This page collects calculated minimum direct gap, formation energy and lattice parameter a for 7 crystals of space group R-3m. The calculations used BLYP+D3(BJ) as implemented in SIESTA. Unlike the other columns, the mean atomic mass needs no calculation and follows from the formula.

\begin{tabular}{lrrrr}
\hline
crystal & mean atomic mass (u) & minimum direct gap (eV) & formation energy (eV/atom) & a (Å) \\
\hline
LiN3 & 12 & 3.740 & -0.4112 & 3.218 \\
NaN3 & 16 & 4.091 & -0.3764 & 3.571 \\
Mg2PI & 52 & 1.428 & -1.1117 & 3.964 \\
KN3 & 20 & 4.329 & -0.4381 & 4.140 \\
Ca2PI & 60 & 1.918 & -1.9052 & 4.230 \\
Sr2PI & 83 & 1.827 & -1.9268 & 4.469 \\
Ba2PI & 108 & 1.566 & -1.9129 & 4.697 \\
\hline
\end{tabular}

Across the table the formation energy ranges from −1.9268 eV/atom for Sr2PI to −0.3764 eV/atom for NaN3. The mean atomic mass and the formation energy tend to move in opposite directions: where the mean atomic mass is higher, the formation energy is usually lower. The tendency does not hold for NaN3 and LiN3. With a mean atomic mass of 16 u against 12 u, NaN3 still has a formation energy of −0.3764 eV/atom, which is higher than the −0.4112 eV/atom of LiN3. The series Mg2PI −1.1117 eV/atom, Ca2PI −1.9052 eV/atom, Sr2PI −1.9268 eV/atom, Ba2PI −1.9129 eV/atom shows no steady trend in the formation energy down the group. The mean formation energy is −1.7142 eV/atom for the 4 crystals that contain phosphorus and −0.4086 eV/atom for all others.